The table lists the minimum direct gap, mean nearest-neighbour distance and ionisation energy of 14 films that contain sulfur, calculated with r2SCAN in VASP.

<table>
<tr><th>crystal</th><th>crystal structure</th><th>film</th><th>minimum direct gap (eV)</th><th>mean nearest-neighbour distance (Å)</th><th>ionisation energy (eV)</th></tr>
<tr><td>K2S(111)</td><td>antifluorite</td><td>12.7 Å</td><td>2.641</td><td>3.203</td><td>3.33</td></tr>
<tr><td>Na4SeS(101)</td><td>P4/mmm</td><td>7.7 Å</td><td>2.803</td><td>2.817</td><td>4.16</td></tr>
<tr><td>Pb2TeS(11-20)</td><td>R-3m</td><td>10.9 Å</td><td>0.577</td><td>2.914</td><td>4.58</td></tr>
<tr><td>Ca3SeS2(11-20)</td><td>P-6m2</td><td>10.0 Å</td><td>2.506</td><td>2.756</td><td>4.60</td></tr>
<tr><td>Pb2SeS(100)</td><td>Pmn2_1</td><td>6.4 Å</td><td>1.294</td><td>2.699</td><td>4.70</td></tr>
<tr><td>SrS(001)</td><td>rock salt</td><td>9.0 Å</td><td>3.011</td><td>2.994</td><td>4.72</td></tr>
<tr><td>CdBiS2Br(100)</td><td>C2/m</td><td>19.9 Å</td><td>1.116</td><td>2.618</td><td>5.24</td></tr>
<tr><td>ZnPbSeS(10-10)</td><td>P6_3mc</td><td>6.8 Å</td><td>2.473</td><td>2.494</td><td>5.59</td></tr>
<tr><td>HgS(110)</td><td>zinc blende</td><td>10.4 Å</td><td>0.759</td><td>2.517</td><td>5.75</td></tr>
<tr><td>BaMoS4(001)</td><td>I4_1/a</td><td>8.1 Å</td><td>1.632</td><td>2.346</td><td>6.04</td></tr>
<tr><td>Cd5SeS4(100)</td><td>Imm2</td><td>6.2 Å</td><td>2.095</td><td>2.503</td><td>6.05</td></tr>
<tr><td>Zn3Se2S(100)</td><td>Cmc2_1</td><td>17.6 Å</td><td>2.481</td><td>2.362</td><td>6.11</td></tr>
<tr><td>ZnHgS2(11-20)</td><td>R3m</td><td>7.9 Å</td><td>1.742</td><td>2.341</td><td>6.12</td></tr>
<tr><td>CdS(10-10)</td><td>wurtzite</td><td>14.3 Å</td><td>1.780</td><td>2.503</td><td>6.19</td></tr>
</table>

No crystal here exceeds CdS(10-10) in ionisation energy, and none falls below K2S(111). Crystals with a higher ionisation energy tend to have a smaller mean nearest-neighbour distance, though not without exception. CdS(10-10) and BaMoS4(001) depart from this pattern. The ionisation energy is higher for CdS(10-10) (6.19 eV) than for BaMoS4(001) (6.04 eV), yet the mean nearest-neighbour distance of CdS(10-10), at 2.503 Å, is larger than the 2.346 Å found for BaMoS4(001). The comparison of SrS(001) with Na4SeS(101) gives one more exception. The ionisation energy is higher for SrS(001) (4.72 eV) than for Na4SeS(101) (4.16 eV), whereas SrS(001)'s mean nearest-neighbour distance of 2.994 Å is larger than the 2.817 Å found for Na4SeS(101). Averaged over the 3 crystals that contain zinc, the ionisation energy is 5.94 eV. Over the remaining crystals it is 5.03 eV.